Computed values for point defects in crystals that contain hafnium: distance to the site's neighbours and density of states near the Fermi level

Using PBE as implemented in Quantum ESPRESSO, the distance to the site's neighbours and density of states near the Fermi level were computed for 9 point defects in crystals that contain hafnium. The table summarizes these values.

\begin{tabular}{lrrrr}
\hline
crystal & crystal structure & defect & mean distance to neighbours (Å) & DOS within 0.4 eV of the Fermi level (states/eV per atom) \\
\hline
ZrHfCN & R3m & 14.3\% Bi & 2.466 & 0.237 \\
ZrHfTiN3 & I4mm & 16.7\% O & 2.296 & 0.378 \\
HfC & rock salt & Zr-doped, cell of 32 atoms & 2.339 & 0.141 \\
Zr2Hf3N5 & R-3m & 20\% O & 2.335 & 0.340 \\
HfIrRu2O8 & P2/m & 6.25\% N & 1.926 & 0.561 \\
HfTa2NbC4 & Cmmm & 25\% Zr & 2.312 & 0.302 \\
Hf2TiN3 & Immm & 25\% Ta & 2.219 & 0.392 \\
Hf2TiCN2 & P3m1 & 25\% Zr & 2.310 & 0.309 \\
ZrHfGe2S2 & P4mm & Br-doped, cell of 24 atoms & 2.848 & 0.253 \\
\hline
\end{tabular}

As a rule, though not without exceptions, the crystals whose density of states near the Fermi level is higher are those whose distance to the site's neighbours is smaller. The comparison of Br-doped ZrHfGe2S2 with Zr-doped HfC runs against this pattern. Although Br-doped ZrHfGe2S2 has a higher density of states near the Fermi level (0.253 states/eV per atom versus 0.141 states/eV per atom), its distance to the site's neighbours of 2.848 Å is larger than that of Zr-doped HfC (2.339 Å). If the table is divided into the 4 crystals that contain zirconium and the others, the mean distance to the site's neighbours of the two groups is 2.486 Å and 2.221 Å respectively. Of all the entries, HfIrRu2O8 with 6.25% N shows the smallest distance to the site's neighbours and Br-doped ZrHfGe2S2 the largest, with values of 1.926 Å and 2.848 Å respectively.